### Crystals that contain zinc: Young's modulus, formation energy and longitudinal speed of sound

None of the values below were measured. The Young's modulus, formation energy and longitudinal speed of sound of these 10 crystals that contain zinc were calculated with SevenNet-0 in SevenNet 0.13.0.

```
crystal      structure  Young's modulus (GPa)  formation energy (eV/atom)  longitudinal speed of sound (km/s)
Na2Zn           I4/mcm                  20.83                      0.0230                                 3.6
ZnNiTe2            R3m                  24.14                     -0.2780                                 3.0
Zn5PbTe6          P3m1                  28.67                     -0.4579                                 3.0
Zr3HfNb2Zn6       Cmm2                  33.95                     -0.1186                                 3.4
Zn3TeS2           P3m1                  54.49                     -0.6383                                 4.3
CaZn2CdO4           Pm                  59.43                     -1.6958                                 4.7
MgZnCd3O5           Cm                  72.57                     -1.4262                                 4.9
Zn3CdO4             Cm                  88.08                     -1.3351                                 5.3
Mg2Zn5CdO8         R3m                  94.69                     -1.6875                                 5.8
MgZn5O6             R3                 110.09                     -1.6722                                 6.1
```

Na2Zn tops the list for formation energy with 0.0230 eV/atom, while CaZn2CdO4 comes last with -1.6958 eV/atom. As a rule, the formation energy falls as the Young's modulus rises in this table. Not every pair fits. With a Young's modulus of 88.08 GPa, Zn3CdO4 is ahead of CaZn2CdO4 at 59.43 GPa, but its formation energy of -1.3351 eV/atom is higher than the -1.6958 eV/atom of CaZn2CdO4. Among the 5 crystals that contain oxygen, the mean formation energy is -1.5634 eV/atom. For all the others it is -0.2940 eV/atom.